Tabulated volume per atom and maximum zone-centre phonon frequency without LO shift for crystals of three elements

The table that follows gives calculated values of volume per atom and maximum zone-centre phonon frequency without LO shift for 8 crystals of three elements. All calculations were run in MACE 0.3.16 with MACE-MPA-0+D3(BJ).

<table>
<tr><th>crystal</th><th>structure</th><th>volume per atom (Å³)</th><th>max. phonon at Γ, no LO shift (cm⁻¹)</th></tr>
<tr><td>Si3CO8</td><td>C2/m</td><td>7.9</td><td>993.8</td></tr>
<tr><td>MgTiO3</td><td>cubic perovskite</td><td>11.2</td><td>642.9</td></tr>
<tr><td>Ce2TiO6</td><td>P-3m1</td><td>12.0</td><td>568.3</td></tr>
<tr><td>NaNbO3</td><td>R3c</td><td>12.3</td><td>902.4</td></tr>
<tr><td>PbGeO3</td><td>Cmcm</td><td>12.5</td><td>610.4</td></tr>
<tr><td>Ag2ICl</td><td>P4mm</td><td>24.9</td><td>163.0</td></tr>
<tr><td>In6Se5S</td><td>Cm</td><td>29.7</td><td>271.5</td></tr>
<tr><td>AlBiSb2</td><td>P-4m2</td><td>34.6</td><td>291.1</td></tr>
</table>

Broadly speaking, maximum zone-centre phonon frequency without LO shift and volume per atom move in opposite directions: the crystals whose maximum zone-centre phonon frequency without LO shift is higher mostly show a smaller volume per atom. Counter to this trend, the maximum zone-centre phonon frequency without LO shift of AlBiSb2 (291.1 cm⁻¹) is higher than that of Ag2ICl (163.0 cm⁻¹), and yet the volume per atom of AlBiSb2 (34.6 Å³) is larger than that of Ag2ICl (24.9 Å³). A mean volume per atom of 11.2 Å³ holds for the 5 crystals that contain oxygen, and one of 29.7 Å³ for all other entries. The largest volume per atom in the table, 34.6 Å³, belongs to AlBiSb2, whereas Si3CO8 has the smallest, 7.9 Å³.